We calculated the density of states near the Fermi level and net spin moment per atom of 17 films that contain manganese with r2SCAN. The calculations used VASP. The table gives the results. Structural relaxation was done separately, with PBE.

```
crystal,crystal structure,film,DOS within 0.2 eV of the Fermi level (states/eV per atom),net moment per atom (μB)
MnFe2Co(110),P4mm,8.0 Å,0.83,2.694
Mn3Sn(0001),P6_3/mmc,4.3 Å,0.79,2.938
MnCo3(110),Pmmm,8.1 Å,0.79,2.259
NbMnP(010),Pnma,5.4 Å,0.72,0.986
Mn2As(001),P4/nmm,19.0 Å,0.59,2.062
MnP(001),Pnma,5.8 Å,0.55,1.444
MnFeCoPt(110),P4mm,6.1 Å,0.54,2.333
MnGe(001),P2_13,4.8 Å,0.53,1.681
MnNi(110),CsCl type,6.2 Å,0.52,2.352
MnGa(110),P4/mmm,11.5 Å,0.50,1.560
Mn3CoB4(001),–,"8 Å, Co at the surface",0.48,1.015
MnGaGe(100),P4/nmm,3.9 Å,0.48,1.306
MnB(001),–,"8 Å, Mn at the surface",0.47,1.223
YMnAs2(100),P4/nmm,5.8 Å,0.44,0.835
MgMnGe(100),P4/nmm,9.7 Å,0.44,1.153
Na2Mn3Al5Ge5(100),–,"10 Å, Na at the surface",0.41,0.558
MnNiAs(110),half-Heusler,8.0 Å,0.40,1.343
```

For net spin moment per atom, Mn3Sn(0001) stands at the top with 2.938 μB. Na2Mn3Al5Ge5(100) stands at the bottom with 0.558 μB. A trend links the two properties. When the net spin moment per atom is larger, the density of states near the Fermi level is usually higher as well. Compare MnGa(110) with NbMnP(010). The net spin moment per atom of MnGa(110) is larger, at 1.560 μB against 0.986 μB. But its density of states near the Fermi level is lower, at 0.50 states/eV per atom against 0.72 states/eV per atom.